### Data set of mean nearest-neighbour distance and density for crystals that contain arsenic

This data set lists the mean nearest-neighbour distance and density of 17 crystals that contain arsenic, all calculated with SCAN in VASP.

| crystal | structure | mean nearest-neighbour distance (Å) | density (g/cm³) |
|---|---|---|---|
| SrPd2AsP | Fmm2 | 2.61 | 7.277 |
| Sb2AsN | P-4m2 | 2.41 | 5.670 |
| GaIn5As5N | Cm | 2.42 | 5.762 |
| In2SbAs | P3m1 | 2.69 | 5.619 |
| KFe2As2 | I4/mmm | 2.56 | 5.187 |
| GaAs | wurtzite | 2.45 | 5.282 |
| Al2InAs3 | I-4m2 | 2.49 | 4.452 |
| BiSb6As | R3m | 2.85 | 6.988 |
| ThAs | rock salt | 3.00 | 9.485 |
| Al2AsN | P-4m2 | 2.08 | 3.821 |
| Al6As3P2N | P3m1 | 2.28 | 3.241 |
| Ca3AsCl3 | Pm-3m | 2.86 | 2.664 |
| BaFe2AsP | I4mm | 2.43 | 6.408 |
| Th3ScAs4 | Pm-3m | 2.96 | 8.360 |
| Au6SbAsO8 | P23 | 2.04 | 10.804 |
| Ga2AsN | P-4m2 | 2.14 | 5.764 |
| Mg3SbAs | Cmme | 2.70 | 3.469 |

The mean nearest-neighbour distance ranges from 2.04 Å for Au6SbAsO8 to 3.00 Å for ThAs. Knowing the density of a crystal in this set does not tell you much about its mean nearest-neighbour distance.